Using MACE 0.3.16 with MACE-MPA-0, I obtained volumes per atom for 11 crystals of space group Pm-3m that contain tellurium. These are listed in the table. The column with the mean atomic mass comes from the formulas, not from the calculations.

```
crystal,mean atomic mass (u),volume per atom (Å³)
Te,128,32.6
Pb4TeS3,132,29.6
Ba3SrTe4,126,42.9
SnPb3Te4,156,34.8
Na3TlTe3,94,36.5
Ge3PbTe4,117,29.5
Ba4Te3Se,126,42.7
Pb4Te3Se,161,34.3
Li8Te3O,38,19.1
BaCd3Te4,123,33.5
Sr4Te3S,96,35.6
```

The largest volume per atom in the table belongs to Ba3SrTe4 (42.9 Å³), the smallest to Li8Te3O (19.1 Å³). The mean atomic mass and the volume per atom do not appear to be related in any clear way here. For the 3 crystals that contain barium, the volume per atom averages 39.7 Å³. For all other crystals in the table it averages 31.5 Å³.